### Maximum shift of a host atom, density of states near the Fermi level, outward shift of the neighbours and defect formation energy across point defects in crystals that contain tin

What this table holds is the maximum shift of a host atom, density of states near the Fermi level, outward shift of the neighbours and defect formation energy of 10 point defects in crystals that contain tin. None of it is measured: every value comes from r2SCAN calculations run in the unnamed code.

```
crystal     crystal structure                                                defect  max. shift of a host atom (Å)  DOS within 0.4 eV of the Fermi level (states/eV per atom)  mean outward shift of neighbours (Å)  defect formation energy (eV)
Nb4Sn3                 I4/mmm           Nb vacancy (10-fold site), cell of 34 atoms                           0.17                                                       0.55                                 0.002                         1.956
CuPd2Sn                  Pmmm  Cu vacancy (next to 8 Pd and 4 Sn), cell of 31 atoms                           0.13                                                       0.43                                -0.011                         0.326
Ti5SnN6                  C2/m     Sn-on-Ti antisite (site 2 of 3), cell of 24 atoms                           0.16                                                       0.43                                -0.002                         6.938
Re3SnTe4S4                R3m            S vacancy (next to 2 Re), cell of 23 atoms                           1.10                                                       0.41                                 0.056                         2.769
Cu3AuSn4                 P2/m     Sn-on-Cu antisite (site 1 of 3), cell of 32 atoms                           0.23                                                       0.34                                 0.178                         1.063
Cu3Sn                P6_3/mmc                   Cu-on-Sn antisite, cell of 24 atoms                           0.18                                                       0.28                                -0.120                         0.448
AlCu3Ag3Sn                 Pm     Al-on-Cu antisite (site 3 of 3), cell of 32 atoms                           0.19                                                       0.25                                 0.025                        -0.075
Si4Sn3C3                  R3m             C vacancy (site 3 of 3), cell of 29 atoms                           1.31                                                       0.18                                -1.311                        -2.087
Si3Sn                      C2                          Sn vacancy, cell of 31 atoms                           1.87                                                       0.16                                -0.727                         2.728
SiGe2Sn                    Pm            Ge vacancy (site 1 of 6), cell of 23 atoms                           2.35                                                       0.15                                -0.541                         1.467
```

If you sort by density of states near the Fermi level, the maximum shifts of a host atom tend to drop as you go, so a higher density of states near the Fermi level mostly goes with a smaller maximum shift of a host atom. An exception is the S vacancy in Re3SnTe4S4: its density of states near the Fermi level is higher than that of the Cu-on-Sn antisite in Cu3Sn (0.41 states/eV per atom against 0.28 states/eV per atom), yet its maximum shift of a host atom is larger (1.10 Å against 0.18 Å). If you split the table, the 3 crystals that contain silicon come to a mean density of states near the Fermi level of 0.16 states/eV per atom, and the rest to 0.38 states/eV per atom. If you run down the column, the Nb vacancy in Nb4Sn3 has the highest density of states near the Fermi level at 0.55 states/eV per atom, and the Ge vacancy in SiGe2Sn has the lowest at 0.15 states/eV per atom.

All the defects are neutral, with energies taken for atoms exchanged with the pure elements.